The table below covers 13 crystals of three elements. Its columns give the density and formation energy. None of these values was measured. They come from LDA calculations in SIESTA 5.4.2. Keep in mind that LDA tends to give slightly too small volumes. That makes the densities slightly too high.

```
crystal   structure  density (g/cm³)  formation energy (eV/atom)
Si3Ge3P8         Pm             3.15                      0.1607
Ta2SiGe        Pmmm            12.28                     −0.1838
MoSnSe4        P3m1             6.55                     −0.2892
GeSnSe2      Cmc2_1             5.84                     −0.3485
Ga5As3P2         Cm             4.94                     −0.3522
Mn2CrSi     Heusler             7.57                     −0.4140
Sn2SeS         R-3m             5.80                     −0.5434
Cd2SeS           Cm             5.38                     −0.6082
Mo2Se3S        P3m1             6.77                     −0.8073
TiAlIr2      P4/mmm            13.74                     −0.9569
IrRuO4         Cmmm             9.71                     −1.4029
Sc4AlN5        C2/m             4.42                     −2.3746
SrCaF4         Imma             4.04                     −4.3794
```

The highest density belongs to TiAlIr2 (13.74 g/cm³). The lowest density belongs to Si3Ge3P8 (3.15 g/cm³). In this table, the density and the formation energy show no clear relation.